The electron affinity, minimum direct gap and mean nearest-neighbour distance of 12 films with (100) faces are tabulated below. I obtained them from calculations with PBEsol, carried out in the unnamed plane-wave code.

```
crystal,crystal structure,film,electron affinity (eV),minimum direct gap (eV),mean nearest-neighbour distance (Å)
Cd4HgTe5(100),I-4,15.4 Å,4.4,0.75,2.7456
Al4GaSb5(100),Imm2,8.7 Å,4.2,0.65,2.6486
SrBiIO2(100),Cmcm,5.9 Å,3.7,2.63,2.4338
Si3SnCl(100),–,"13 Å, H-capped, Cl at the surface",5.1,0.72,2.2990
BeAg2SnS4(100),I-4,5.6 Å,3.7,1.89,2.1999
Y2O3(100),C2/m,4.5 Å,1.9,3.16,2.1778
Li2ScInO4(100),I-4m2,6.4 Å,2.7,2.94,2.0850
Li3SbO4(100),I4/mmm,6.2 Å,4.2,1.58,1.9829
NbGaO4(100),I-4m2,3.8 Å,4.0,4.12,1.8813
TiO2(100),P2_1/c,9.4 Å,5.3,2.36,1.8674
SiGeO4(100),C2/m,8.7 Å,6.1,0.43,1.7809
HfSiO4(100),Pmn2_1,6.0 Å,3.2,3.96,1.7454
```

I see a tendency for the minimum direct gap to run against the electron affinity: where the electron affinity is larger, the minimum direct gap is mostly smaller. Not every crystal fits. Compared with Al4GaSb5(100), TiO2(100) has a larger electron affinity (5.3 eV versus 4.2 eV) but a larger minimum direct gap (2.36 eV versus 0.65 eV). Averaged over the 8 crystals that contain oxygen, the minimum direct gap is 2.65 eV, against 1.00 eV for the rest.